Listed below are 13 crystals that contain iron with their degree of spin polarisation near the Fermi level, volume per atom, density and Fermi velocity. All values were computed with PBEsol using VASP 6.6.1.

\begin{tabular}{lrrrrr}
\hline
crystal & structure & degree of spin polarisation (\%) & volume per atom (Å³) & density (g/cm³) & mean Fermi velocity (×10⁵ m/s) \\
\hline
FeCoPtRh & Pmmm & 1 & 12.7 & 13.46 & 2.9 \\
Fe2PdPt & P4/mmm & 48 & 13.3 & 12.93 & 4.3 \\
FePtB2 & Amm2 & 16 & 9.2 & 12.30 & 3.2 \\
FeNi2Au & R-3m & 63 & 12.6 & 12.20 & 3.7 \\
Fe2CoAu & Pmmm & 53 & 12.6 & 12.12 & 3.2 \\
AlFe2Ir & P4/mmm & 4 & 12.3 & 11.14 & 2.1 \\
Fe3Ni & P4/mmm & 55 & 11.1 & 8.49 & 2.4 \\
NbZn2Fe & P4/mmm & 17 & 13.9 & 8.34 & 4.1 \\
VBeFe2 & Heusler & 63 & 10.0 & 7.12 & 2.4 \\
MgFeCo2 & P4/mmm & 20 & 12.1 & 6.80 & 2.3 \\
Fe2SbBr & R-3m & 62 & 20.1 & 6.47 & 2.0 \\
Fe2NCl & C2 & 41 & 12.6 & 5.32 & 1.4 \\
Fe2NCl & P3m1 & 4 & 12.8 & 5.24 & 2.3 \\
\hline
\end{tabular}

FeNi2Au (degree of spin polarisation near the Fermi level 63 %) and Fe2SbBr (degree of spin polarisation near the Fermi level 62 %) are nearly equal in degree of spin polarisation near the Fermi level but not in density, which is 12.20 g/cm³ for FeNi2Au and 6.47 g/cm³ for Fe2SbBr. The data show no systematic dependence of density on degree of spin polarisation near the Fermi level.